Crystals of space group Pm: densities of states near the Fermi level

This table covers densities of states near the Fermi level for 19 crystals of space group Pm. The numbers come from calculations. They were run in GPAW 26.7.0 with r2SCAN. Before these calculations, the structures were relaxed. The method for that step was PBE. The mean atomic mass is not a calculated result. It follows from the formula.

\begin{tabular}{lrr}
\hline
crystal & DOS within 0.2 eV of the Fermi level (states/eV per atom) & mean atomic mass (u) \\
\hline
Ti3VB4 & 0.454 & 29.7 \\
Si6GeC & 0.057 & 31.6 \\
Ti3VSi3Ge & 0.579 & 43.9 \\
Ti3MoSi4 & 0.538 & 44.0 \\
Ti3CoSi3Ge & 0.545 & 44.9 \\
Ca2ZnGe3H2 & 0.014 & 45.7 \\
Ti3MoSi3Ge & 0.576 & 49.6 \\
Ti2NiPtSi4 & 0.556 & 57.7 \\
Ni4SiGe3 & 0.298 & 60.1 \\
Ti3TaSi3Ge & 0.521 & 60.2 \\
Ni3PdGe4 & 0.320 & 71.6 \\
TiNiIr2Si4 & 0.506 & 75.4 \\
IrRu3Si4 & 0.462 & 76.0 \\
ZrTiW2Si4 & 0.607 & 77.4 \\
Pd3IrSi4 & 0.221 & 78.0 \\
TaNiIr2Si4 & 0.389 & 92.1 \\
Ta2PtWSi4 & 0.537 & 106.6 \\
Hf4PtSi3 & 0.528 & 124.2 \\
Pt4SiGe3 & 0.239 & 128.3 \\
\hline
\end{tabular}

Compare the mean atomic mass with the density of states near the Fermi level. No clear pattern appears. The mean atomic mass of ZrTiW2Si4 is 77.4 u. The mean atomic mass of Pd3IrSi4 is 78.0 u, nearly the same. The density of states near the Fermi level is 0.607 states/eV per atom for ZrTiW2Si4 and 0.221 states/eV per atom for Pd3IrSi4.